## Band gap and formation energy in crystals of space group Imm2 that contain arsenic

This table covers 15 crystals of space group Imm2 that contain arsenic. For each, it gives the band gap and formation energy. We calculated them with LDA in CP2K 2026.2.

| crystal | band gap (eV) | formation energy (eV/atom) |
|---|---|---|
| Al3AsP2 | 1.39 | −0.588 |
| Sc2Al2GaAs5 | 1.00 | −0.572 |
| Ga3AsP2 | 1.26 | −0.392 |
| Al4InSbAs4 | 0.94 | −0.360 |
| Al2GaIn2As5 | 0.55 | −0.340 |
| Ga5SbAs2P2 | 0.45 | −0.296 |
| Al3Sb2As | 1.05 | −0.281 |
| Ga2In3As2P3 | 0.34 | −0.257 |
| GaIn2As3 | 0.00 | −0.240 |
| Ga5Sb3As2 | 0.00 | −0.204 |
| Ga3Sb2As | 0.00 | −0.194 |
| In3Sb2As | 0.00 | −0.134 |
| AlB3As2N2 | 0.00 | −0.127 |
| B5SbAs2P2 | 0.47 | −0.059 |
| GaB3As2N2 | 0.16 | 0.070 |

The formation energy tends to fall as the band gap rises. When the band gap is larger, the formation energy is mostly lower. B5SbAs2P2 and GaIn2As3 break the pattern. The band gap is 0.47 eV for B5SbAs2P2 and 0.00 eV for GaIn2As3. The formation energy is −0.059 eV/atom for B5SbAs2P2 and −0.240 eV/atom for GaIn2As3, so that of B5SbAs2P2 is higher. This is not the only exception. For GaB3As2N2 and Ga5Sb3As2, the band gap is 0.16 eV and 0.00 eV, so GaB3As2N2 has the larger band gap. The formation energy is 0.070 eV/atom for GaB3As2N2 and −0.204 eV/atom for Ga5Sb3As2, so the formation energy of GaB3As2N2 is higher. The 6 crystals that contain aluminium have a mean band gap of 0.82 eV. The others have a mean of 0.30 eV.

Calculated with LDA, band gaps tend to be smaller than measured values.